Results for crystals of space group Pm-3m: elastic constant C12, Poisson's ratio, volume per atom and longitudinal speed of sound

For 11 crystals of space group Pm-3m, the elastic constant C12, Poisson's ratio, volume per atom and longitudinal speed of sound were calculated with HSE06 using the unnamed code, and the results are collected in the table below.

<table>
<tr><th>crystal</th><th>C12 (GPa)</th><th>Poisson's ratio</th><th>volume per atom (Å³)</th><th>longitudinal speed of sound (km/s)</th></tr>
<tr><td>Y3AlO</td><td>54.4</td><td>0.2482</td><td>20.937</td><td>5.7</td></tr>
<tr><td>HfNb3CN3</td><td>172.4</td><td>0.2744</td><td>10.901</td><td>7.5</td></tr>
<tr><td>Y3CdN</td><td>46.2</td><td>0.1908</td><td>22.458</td><td>5.5</td></tr>
<tr><td>NbV3C4</td><td>146.0</td><td>0.2005</td><td>9.367</td><td>10.1</td></tr>
<tr><td>MgSc3O</td><td>55.0</td><td>0.1925</td><td>17.931</td><td>7.5</td></tr>
<tr><td>HfTi3CN3</td><td>149.6</td><td>0.2247</td><td>10.109</td><td>8.5</td></tr>
<tr><td>Y3InO</td><td>56.3</td><td>0.2596</td><td>21.653</td><td>5.0</td></tr>
<tr><td>Y3GaO</td><td>53.4</td><td>0.2596</td><td>20.563</td><td>5.3</td></tr>
<tr><td>La3YO</td><td>41.4</td><td>0.2766</td><td>28.060</td><td>3.8</td></tr>
<tr><td>Y3MgO</td><td>45.4</td><td>0.2111</td><td>22.572</td><td>5.6</td></tr>
<tr><td>La3GaO</td><td>39.5</td><td>0.2564</td><td>25.043</td><td>4.4</td></tr>
</table>

The volume per atom ranges from 9.367 Å³ for NbV3C4 to 28.060 Å³ for La3YO. The volume per atom and the elastic constant C12 broadly move in opposite directions. A crystal with a larger volume per atom will usually have a lower elastic constant C12, though not always. HfNb3CN3 and NbV3C4 go against this tendency. The volume per atom is larger for HfNb3CN3 (10.901 Å³) than for NbV3C4 (9.367 Å³), whereas the elastic constant C12 of HfNb3CN3, 172.4 GPa, is higher than that of NbV3C4, 146.0 GPa.